## Films that contain ruthenium: calculated density of states near the Fermi level and work function

The table lists 9 films that contain ruthenium with their density of states near the Fermi level and work function, calculated with LDA in SIESTA. All structures were taken after a relaxation with r2SCAN.

```
crystal        crystal structure    film  DOS within 0.2 eV of the Fermi level (states/eV per atom)  work function (eV)
Al4CuRu(100)                I422   8.9 Å                                                       0.54               4.294
RuMoSi(110)         half-Heusler   8.1 Å                                                       0.75               4.466
TiAlRu2(110)              P4/mmm   4.3 Å                                                       1.22               4.576
NiRuSi(10-10)              P-62m  17.3 Å                                                       1.09               5.078
TiRu(110)              CsCl type  12.9 Å                                                       0.63               4.382
NbAlRu2(110)              P4/mmm   8.7 Å                                                       0.56               4.574
PtRu3(100)                  Imm2   8.1 Å                                                       1.46               4.919
Zn3Ru(100)                I4/mmm   3.7 Å                                                       0.66               3.571
CaRu4Sn6(001)              I-42m  14.7 Å                                                       0.74               4.621
```

The density of states near the Fermi level and the work function tend to rise together: a higher density of states near the Fermi level usually means a larger work function. The tendency does not hold for Zn3Ru(100) and NbAlRu2(110). Although Zn3Ru(100) has the higher density of states near the Fermi level, 0.66 states/eV per atom compared with 0.56 states/eV per atom, its work function of 3.571 eV is smaller than the 4.574 eV of NbAlRu2(110). PtRu3(100) has the highest density of states near the Fermi level in the table, 1.46 states/eV per atom, and Al4CuRu(100) the lowest, 0.54 states/eV per atom.